Below are 7 films with (11-20) faces that contain ruthenium with their mean nearest-neighbour distance and density of states near the Fermi level, calculated with PBEsol using GPAW.

```json
[
  {"crystal": "RuMo(11-20)", "crystal structure": "WC type", "film": "6.9 Å", "mean nearest-neighbour distance (Å)": 2.5819, "DOS within 0.2 eV of the Fermi level (states/eV per atom)": 1.2},
  {"crystal": "Al4CuRu(11-20)", "crystal structure": "R-3m", "film": "6.1 Å", "mean nearest-neighbour distance (Å)": 2.4631, "DOS within 0.2 eV of the Fermi level (states/eV per atom)": 0.6},
  {"crystal": "RhRu(11-20)", "crystal structure": "WC type", "film": "5.4 Å", "mean nearest-neighbour distance (Å)": 2.5498, "DOS within 0.2 eV of the Fermi level (states/eV per atom)": 1.8},
  {"crystal": "AgRu(11-20)", "crystal structure": "WC type", "film": "4.0 Å", "mean nearest-neighbour distance (Å)": 2.5318, "DOS within 0.2 eV of the Fermi level (states/eV per atom)": 1.6},
  {"crystal": "IrRu(11-20)", "crystal structure": "R-3m", "film": "8.1 Å", "mean nearest-neighbour distance (Å)": 2.5711, "DOS within 0.2 eV of the Fermi level (states/eV per atom)": 1.4},
  {"crystal": "IrRuSi4(11-20)", "crystal structure": "R-3m", "film": "3.8 Å", "mean nearest-neighbour distance (Å)": 2.3505, "DOS within 0.2 eV of the Fermi level (states/eV per atom)": 0.4},
  {"crystal": "NiRuGe4(11-20)", "crystal structure": "R-3m", "film": "4.1 Å", "mean nearest-neighbour distance (Å)": 2.4109, "DOS within 0.2 eV of the Fermi level (states/eV per atom)": 0.5}
]
```

As a rule, a larger mean nearest-neighbour distance comes with a higher density of states near the Fermi level here, with some exceptions. The tendency does not hold for RuMo(11-20) and RhRu(11-20). With 2.5819 Å, RuMo(11-20) has a larger mean nearest-neighbour distance than RhRu(11-20) (2.5498 Å), while its density of states near the Fermi level, 1.2 states/eV per atom, is lower than that of RhRu(11-20) (1.8 states/eV per atom). RuMo(11-20) has the largest mean nearest-neighbour distance in the table, at 2.5819 Å. IrRuSi4(11-20) has the smallest mean nearest-neighbour distance, at 2.3505 Å.